# Calculated Young's modulus, formation energy, elastic constant C13 and elastic constant C33 of crystals that contain cobalt

Below are calculated values of Young's modulus, formation energy, elastic constant C13 and elastic constant C33 for 11 crystals that contain cobalt. The calculations used MACE-MPA-0 in MACE.

<table>
<tr><th>crystal</th><th>Young's modulus (GPa)</th><th>formation energy (eV/atom)</th><th>C13 (GPa)</th><th>C33 (GPa)</th></tr>
<tr><td>CoWGe (P3_112)</td><td>75</td><td>0.1059</td><td>193.15</td><td>363</td></tr>
<tr><td>CoRuSi4 (P4/mmm)</td><td>99</td><td>-0.3804</td><td>161.06</td><td>195</td></tr>
<tr><td>Lu2In3Co (P6_3/mmc)</td><td>99</td><td>-0.2295</td><td>47.61</td><td>154</td></tr>
<tr><td>TaAl2Co (I-4m2)</td><td>126</td><td>-0.1910</td><td>135.07</td><td>183</td></tr>
<tr><td>Co3Pt2Si10 (C2/m)</td><td>128</td><td>-0.4643</td><td>139.07</td><td>256</td></tr>
<tr><td>Gd2Al4Ga4Co (P4/mmm)</td><td>141</td><td>-0.4449</td><td>47.48</td><td>149</td></tr>
<tr><td>Al2CoNi (P3m1)</td><td>153</td><td>-0.1406</td><td>96.47</td><td>293</td></tr>
<tr><td>Mn2CoNi (P4/mmm)</td><td>212</td><td>-0.0540</td><td>125.86</td><td>231</td></tr>
<tr><td>Co3NiSi3Ge (R3)</td><td>255</td><td>-0.4721</td><td>146.27</td><td>361</td></tr>
<tr><td>CoMoP2 (P-3m1)</td><td>265</td><td>-0.5934</td><td>157.34</td><td>432</td></tr>
<tr><td>Co3Ni (P4/mmm)</td><td>279</td><td>0.0088</td><td>161.65</td><td>324</td></tr>
</table>

CoMoP2 has the highest elastic constant C33 in the table, at 432 GPa. Gd2Al4Ga4Co has the lowest, at 149 GPa. Where the elastic constant C33 is higher, the elastic constant C13 is mostly higher too. Al2CoNi has a higher elastic constant C33 than CoRuSi4, at 293 GPa against 195 GPa. Yet its elastic constant C13 is lower, at 96.47 GPa against 161.06 GPa. Likewise, CoMoP2 has a higher elastic constant C33 than Co3Ni, at 432 GPa compared with 324 GPa. Its elastic constant C13 of 157.34 GPa is nevertheless lower than the 161.65 GPa of Co3Ni.